Calculated with HSE06@PBE in GPAW, the minimum direct gap and ionisation energy of 15 films with (010) faces are summarized in the following table. All calculations were performed on structures relaxed beforehand with PBE.

| crystal | crystal structure | film | minimum direct gap (eV) | ionisation energy (eV) |
|---|---|---|---|---|
| MgSiAs2(010) | Pna2_1 | 8.4 Å | 2.06 | 5.75 |
| Ge4SnTe4S(010) | Cm | 6.3 Å | 1.03 | 5.13 |
| SiGe(010) | Pmm2 | 5.9 Å, H-capped | 2.25 | 5.14 |
| BiSI(010) | Pnma | 8.3 Å | 2.90 | 6.50 |
| ZnCd2Se2S(010) | Cm | 6.3 Å | 2.53 | 6.41 |
| LaBO3(010) | P2_1/m | 7.7 Å | 6.10 | 7.44 |
| AlGa5P6(010) | Cm | 5.8 Å | 1.23 | 5.96 |
| Cd3TeSeS(010) | Imm2 | 8.9 Å | 1.82 | 5.92 |
| Cd4Se3S(010) | Cm | 4.3 Å | 2.97 | 6.58 |
| HfO2(010) | Pca2_1 | 5.0 Å | 5.30 | 8.39 |
| AlGa3InAs5(010) | Cm | 8.3 Å | 1.70 | 5.41 |
| AlGaInP3(010) | Imm2 | 8.0 Å | 2.34 | 5.81 |
| Zn2CdSe2S(010) | Cm | 4.1 Å | 3.23 | 6.60 |
| MgSn2O3(010) | P2_1/m | 8.0 Å | 2.50 | 5.31 |
| ZrO2(010) | – | 10 Å, O at the surface | 5.10 | 8.20 |

Among the crystals listed, the highest ionisation energy is found for HfO2(010), at 8.39 eV, while Ge4SnTe4S(010) has the lowest, at 5.13 eV. With few exceptions, the minimum direct gap is larger where the ionisation energy is higher.

One departure from this trend involves AlGa5P6(010) and MgSn2O3(010): although the ionisation energy of AlGa5P6(010) is higher (5.96 eV versus 5.31 eV), its minimum direct gap, 1.23 eV, is smaller than that of MgSn2O3(010), 2.50 eV. A mean ionisation energy of 7.33 eV is found for the 4 crystals that contain oxygen, and one of 5.93 eV for all others.